### Calculated shear modulus, mean nearest-neighbour distance and bulk modulus of crystals of space group Pmn2_1

The table below lists the shear modulus, mean nearest-neighbour distance and bulk modulus of 16 crystals of space group Pmn2_1, all calculated at the SevenNet-0 level with SevenNet 0.13.0.

```
crystal   shear modulus (GPa)  mean nearest-neighbour distance (Å)  bulk modulus (GPa)
InCu2Sb                     8                               2.6255                72.7
In2AsP                     23                               2.5959                49.5
PdPtGe2                    20                               2.5293               122.0
PtIrGe2                    27                               2.5106               140.4
Pd2SiGe                    25                               2.4890               129.9
Pd4SiGe                    20                               2.4716               151.7
AlInAsP                    26                               2.4684                62.9
Pt2SiGe                    18                               2.4641               135.8
PtRuSiGe                   34                               2.4449               138.9
PtIrSi2                    34                               2.4117               163.9
Ru2AsP                     37                               2.4012               145.3
AlCuSe2                    20                               2.3711                56.1
Ni2SiGe                    31                               2.3407               148.4
TiSiO4                    131                               1.8433               244.0
PbSO4                      17                               1.6615                38.0
KLaC2O6                    20                               1.5662                40.9
```

At 244.0 GPa, the bulk modulus of TiSiO4 is the highest in the table, whereas that of PbSO4, at 38.0 GPa, is the lowest. A higher bulk modulus tends to accompany a higher shear modulus in this table. Compare Pt2SiGe with In2AsP. With 135.8 GPa against 49.5 GPa, Pt2SiGe has a higher bulk modulus, yet its shear modulus of 18 GPa is lower than the 23 GPa of In2AsP. If one separates the 7 crystals that contain silicon from the others, the mean bulk modulus is 158.9 GPa in the first group and 80.9 GPa in the second. No monotonic trend in bulk modulus is seen in the series Ni2SiGe 148.4 GPa, Pd2SiGe 129.9 GPa, Pt2SiGe 135.8 GPa, although only one element changes, moving down its group.

These results do not show that all of the crystals can be made. Some of them have so far been described only on paper.